For 13 crystals of space group P-6m2, the bulk modulus and lattice parameter a were determined by calculation. The method was rVV10 and the code was the unnamed code.

```
crystal    bulk modulus (GPa)  a (Å)
Ti3WTe8                    36  3.746
Ga2TeSe                    29  4.025
TaSbS4                     45  3.485
BP                         68  3.218
TiMo3S8                    55  3.250
NbMoS4                     56  3.295
WMoTe2Se2                  46  3.468
NbWTe4                     39  3.665
AlN                        91  3.147
WMoSe2S2                   55  3.279
NbSbS4                     44  3.502
TiMoTe4                    37  3.693
GaTlSeS                    30  3.926
```

A higher bulk modulus is, for the most part, accompanied by a smaller lattice parameter a. Comparing NbMoS4 with TiMo3S8 illustrates a departure from the trend. With a bulk modulus of 56 GPa against 55 GPa, NbMoS4 might be expected to follow the pattern, yet its lattice parameter a of 3.295 Å is larger than the 3.250 Å found for TiMo3S8.